Crystals that contain zinc: elastic constant C33, maximum zone-centre phonon frequency without LO shift and elastic constant C44

Below are the elastic constant C33, maximum zone-centre phonon frequency without LO shift and elastic constant C44 of 11 crystals that contain zinc. All values come from PBEsol calculations run in VASP 6.6.1.

```
crystal	structure	C33 (GPa)	max. phonon at Γ, no LO shift (cm⁻¹)	C44 (GPa)
Mg4ZnCdO6	P-3m1	315.9	642.27	76
Zn3BeSeS3	R3m	157.4	591.11	32
Zn4HgS5	R3m	137.3	340.63	26
ZrHfZn	I4mm	132.7	190.04	86
MgZn3CdS5	R3m	128.2	389.99	21
Zn2CdHgSe4	P3m1	106.7	224.25	16
Zn3TeS2	I-4m2	88.2	303.31	38
Zn2HgSe2S	I-4m2	84.3	278.69	32
ZnPbTe2	R-3m	82.4	119.21	24
ZnHg2Te3	P3m1	76.8	176.54	15
ZnCd2HgTe4	P-4m2	56.9	175.28	22
```

Crystals with a higher maximum zone-centre phonon frequency without LO shift mostly have a higher elastic constant C33 as well, though not in every case. For Zn3TeS2 and ZrHfZn, things go the other way: Zn3TeS2 leads in maximum zone-centre phonon frequency without LO shift with 303.31 cm⁻¹ against 190.04 cm⁻¹, but its elastic constant C33 is lower, at 88.2 GPa compared with 132.7 GPa. For maximum zone-centre phonon frequency without LO shift, the range runs from 119.21 cm⁻¹ for ZnPbTe2 up to 642.27 cm⁻¹ for Mg4ZnCdO6. On average, the maximum zone-centre phonon frequency without LO shift comes to 193.59 cm⁻¹ for the 4 crystals that contain tellurium, against 379.57 cm⁻¹ for the rest.

Whether each of these crystals can actually be made is not shown by such calculations. Some of them exist only on paper.